For 14 crystals of space group Cmcm, minimum direct gaps were calculated with PBE, using VASP. Structures had been relaxed with PBEsol before these calculations. The atomic mass column is taken from the chemical formula alone.

| crystal | minimum direct gap (eV) | mean atomic mass (u) |
|---|---|---|
| Al4O5 | 1.2 | 20.88 |
| MgTi2O5 | 2.9 | 25.00 |
| Si | 0.6 | 28.09 |
| MgSn2O5 | 2.2 | 42.71 |
| TaVO5 | 1.0 | 44.56 |
| SrScCuS3 | 1.1 | 48.72 |
| TaNbO5 | 1.4 | 50.55 |
| TaSbO5 | 1.3 | 54.67 |
| K2PbO3 | 1.2 | 55.57 |
| CuAgS | 0.4 | 67.83 |
| SrLuCuS3 | 1.5 | 70.39 |
| Ge | 0.3 | 72.63 |
| Hf3N2O3 | 3.5 | 76.44 |
| Cs2PbO3 | 1.6 | 86.84 |

In this table the minimum direct gap and the mean atomic mass show no clear relation. 9 crystals here contain oxygen. Their minimum direct gap averages 1.8 eV, against 0.8 eV for the others. The largest minimum direct gap belongs to Hf3N2O3 (3.5 eV), the smallest to Ge (0.3 eV).